The table lists 11 films that contain indium with their surface energy and mean nearest-neighbour distance. We calculate all values with PET-OMat-S in UPET 0.3.1.

| crystal | crystal structure | film | surface energy (J/m²) | mean nearest-neighbour distance (Å) |
|---|---|---|---|---|
| Al4In(110) | I4/mmm | 6.3 Å | 0.6 | 2.8952 |
| InCuAgPd(11-20) | P3m1 | 7.6 Å | 0.6 | 2.6157 |
| In2Sb2Te5Se(010) | Cm | 6.4 Å | 0.2 | 2.7517 |
| In2AgSn(110) | P4/mmm | 9.4 Å | 0.3 | 3.0251 |
| Sr2InPO6(110) | Fm-3m | 8.2 Å | 1.4 | 1.9505 |
| GaIn2P3(010) | Imm2 | 6.1 Å | 0.7 | 2.4715 |
| Ga2InN3(100) | Cmc2_1 | 9.9 Å | 1.5 | 1.9548 |
| MgZrInRu(110) | P4mm | 4.6 Å | 1.2 | 2.7034 |
| GaIn5As6(010) | Cm | 13.0 Å | 0.5 | 2.6025 |
| In5AsP3N(010) | Imm2 | 6.1 Å | 0.6 | 2.4581 |
| ScInN2(010) | Pmc2_1 | 6.1 Å | 1.2 | 2.0594 |

- The table shows a trend. The surface energy is usually lower in crystals whose mean nearest-neighbour distance is larger.
- In5AsP3N(010) has a mean nearest-neighbour distance of 2.4581 Å and a surface energy of 0.6 J/m². MgZrInRu(110) has a larger mean nearest-neighbour distance, 2.7034 Å. Its surface energy, 1.2 J/m², is nonetheless higher. This pair goes against the trend.
- Al4In(110) and GaIn5As6(010) also break the trend. Al4In(110) has the larger mean nearest-neighbour distance, 2.8952 Å against 2.6025 Å. Yet its surface energy is higher than that of GaIn5As6(010), 0.6 J/m² against 0.5 J/m².
- At the top of the surface energy scale stands Ga2InN3(100), with 1.5 J/m². At the bottom stands In2Sb2Te5Se(010), with 0.2 J/m².